The table lists the band gap, electron affinity and ionisation energy of 9 films that contain mercury. All values were calculated with LDA in CP2K. The geometries used here come from an earlier relaxation with PBE.

```
crystal              crystal structure    film  band gap (eV)  electron affinity (eV)  ionisation energy (eV)
ZnHg4S5(11-20)                     R3m   8.3 Å           0.88                     5.0                    5.84
Cu2HgI4(101)                     I-42m  16.7 Å           0.77                     4.6                    5.40
ZnHg4Te5(100)                    I-4m2   9.3 Å           0.74                     4.4                    5.17
MgHg2Te2Se(100)                  I-4m2   4.6 Å           1.28                     4.4                    5.64
Cd4HgS5(11-20)                     R3m   4.2 Å           1.82                     4.3                    6.09
ZnCdHgS3(11-20)                   P3m1   4.1 Å           1.87                     4.2                    6.07
Zn2Hg2TeSe2S(11-20)                R3m   4.3 Å           1.72                     4.0                    5.76
ZnCd2Hg2Te5(11-20)                 R3m   4.6 Å           1.78                     3.7                    5.49
Cs2HgO2(110)                    I4/mmm  12.8 Å           1.90                     1.9                    3.83
```

The electron affinity is largest for ZnHg4S5(11-20), with 5.0 eV. It is smallest for Cs2HgO2(110), with 1.9 eV. The band gap tends to fall as the electron affinity rises. Some crystals do not follow this. Compare ZnHg4S5(11-20) with ZnHg4Te5(100). The electron affinity of ZnHg4S5(11-20) is larger, at 5.0 eV versus 4.4 eV. Its band gap, at 0.88 eV versus 0.74 eV, is larger all the same. Cd4HgS5(11-20) too goes against the tendency when set beside Zn2Hg2TeSe2S(11-20). It has the larger electron affinity of the two, 4.3 eV compared with 4.0 eV for Zn2Hg2TeSe2S(11-20). Its band gap, 1.82 eV, is larger than the 1.72 eV found for Zn2Hg2TeSe2S(11-20).